We consider 7 crystals of space group R-3m. Their density of states near the Fermi level and Fermi velocity were calculated at the LDA (VWN) level with FLEUR and are listed in the table. The geometries were taken from a preceding relaxation with r2SCAN+D3(BJ). The column for the mean atomic mass is derived from the formula rather than from the calculations.

| crystal | DOS within 0.2 eV of the Fermi level (states/eV per atom) | mean Fermi velocity (×10⁵ m/s) | mean atomic mass (u) |
|---|---|---|---|
| YCl | 1.8 | 0.894 | 62.2 |
| CuO2 | 0.9 | 2.247 | 31.8 |
| Ba2N | 0.7 | 2.743 | 96.2 |
| TiSe2 | 0.3 | 3.689 | 68.6 |
| Mo2N | 0.6 | 4.073 | 68.6 |
| Ca2N | 0.3 | 4.485 | 31.4 |
| Sr2N | 0.3 | 4.561 | 63.1 |

Crystals with a higher Fermi velocity tend to have a lower density of states near the Fermi level, although the trend is not strict. An example that departs from the trend is Mo2N. Its Fermi velocity of 4.073 ×10⁵ m/s lies above the 3.689 ×10⁵ m/s of TiSe2, yet its density of states near the Fermi level is higher: 0.6 states/eV per atom against 0.3 states/eV per atom. Taking only the 4 crystals that contain nitrogen, the mean density of states near the Fermi level comes to 0.5 states/eV per atom. Over all other entries it is 1.0 states/eV per atom.